Worked example on crystals that contain vanadium: volume per atom and density

The values in the table were not taken from experiment but calculated with LDA in SIESTA: they gave the volume per atom and density of 16 crystals that contain vanadium.

```
crystal          structure  volume per atom (Å³)  density (g/cm³)
HfV2WO8               Pmmm                10.627             7.71
VGaS4                 Cmmm                18.087             3.81
TaNb2V3C6              P-6                10.901             7.51
Ti2VCN2               C2/m                 9.049             5.71
TiTa2VSi4             Pmm2                14.380             8.27
VReTe2S2             P-6m2                18.792             8.20
VGe2Sb                P3m1                21.924             6.02
HfVSiGe               Pmm2                15.397             8.90
VGaSi2                 R3m                14.108             5.20
VPbO2                 R-3m                13.928             8.65
TaVS5                   Pm                19.281             4.83
V13Ni3              P4/mmm                12.109             7.19
ScHfV2Al4Sb4          C222                18.235             6.98
NbVSn2O8              Immm                11.469             6.14
VPtSi         half-Heusler                15.676             9.68
V3W2C5               I-4m2                11.627             8.29
```

Reading down the column, we found the highest density for VPtSi (9.68 g/cm³) and the lowest density for VGaS4 (3.81 g/cm³). Sorting the crystals by density left their volume per atom values in no recognisable order.

The density of a crystal is its mean atomic mass divided by its volume per atom. With the mass in u and the volume in Å³, multiplying the ratio by 1.6605 gives the density in g/cm³. Although their densities were close (8.20 g/cm³ for VReTe2S2, 8.29 g/cm³ for V3W2C5), the volumes per atom differed clearly: 18.792 Å³ against 11.627 Å³. Calculations with LDA usually underestimate volumes slightly, which leads to densities that are slightly too high.